Table of densities of states near the Fermi level, crystals of space group R3m

Calculations with WC in FLEUR MaX-R8.1 gave the densities of states near the Fermi level shown here. The set covers 13 crystals of space group R3m. Before these calculations, the geometries were relaxed with r2SCAN. The column of mean atomic mass needs no calculation. The formula fixes it.

| crystal | mean atomic mass (u) | DOS within 0.2 eV of the Fermi level (states/eV per atom) |
|---|---|---|
| CoNiPt2Si2 | 93.99 | 0.662 |
| TaNb3VN5 | 58.06 | 0.555 |
| Ti3Mo2C2N3 | 40.15 | 0.449 |
| TiVCN | 31.21 | 0.427 |
| NiCu2Ag3Bi2 | 115.92 | 0.343 |
| NiCu2Ag3Sn2 | 93.35 | 0.341 |
| AuSbTeSe | 131.33 | 0.340 |
| Ag3Pd3Sn2 | 110.04 | 0.339 |
| Ti2Ta2NbC5 | 61.06 | 0.310 |
| InAuSe2 | 117.43 | 0.309 |
| ScNbCS | 45.48 | 0.306 |
| Si3Ge3PbC | 65.17 | 0.209 |
| AlCuTe2 | 86.43 | 0.108 |

Plotted against the mean atomic mass, the density of states near the Fermi level shows no clear pattern. Split the table by whether the crystals contain nitrogen. The 3 that do have a mean density of states near the Fermi level of 0.477 states/eV per atom. The others have 0.327 states/eV per atom. CoNiPt2Si2 and NiCu2Ag3Sn2 have nearly the same mean atomic mass, 93.99 u and 93.35 u. Their density of states near the Fermi level differs clearly: 0.662 states/eV per atom against 0.341 states/eV per atom.